### Crystals that contain carbon: calculated Poisson's ratio and elastic constant C44

The Poisson's ratio and elastic constant C44 of 10 crystals that contain carbon are listed below. They were computed with the unnamed code, using r2SCAN+D3(BJ).

```
crystal	Poisson's ratio	C44 (GPa)
CS2 (rutile)	0.330	3
TiNbAsC (P4/mmm)	0.254	76
CuH12C4N20F2 (P4nc)	0.253	17
TiNbPC (P4/mmm)	0.234	100
CO2 (rutile)	0.284	8
CSO (R3m)	0.258	2
TeCO (R3m)	0.236	3
SeCO (R3m)	0.244	3
CuH12C4Br2N20 (P4nc)	0.369	2
TiNbCN (P4/mmm)	0.218	183
```

The Poisson's ratio is highest for CuH12C4Br2N20, with 0.369. It is lowest for TiNbCN, with 0.218. As a tendency, the elastic constant C44 is lower in crystals whose Poisson's ratio is higher. This does not hold for every pair. TiNbAsC and TeCO go against this tendency. The Poisson's ratio of TiNbAsC is higher, 0.254 against 0.236. Yet its elastic constant C44 is higher, 76 GPa against 3 GPa. The same holds for CS2 and CSO. The Poisson's ratio of CS2 is 0.330, and that of CSO is 0.258. So CS2 has the higher Poisson's ratio. But the elastic constant C44 of CS2 is higher, with 3 GPa against 2 GPa.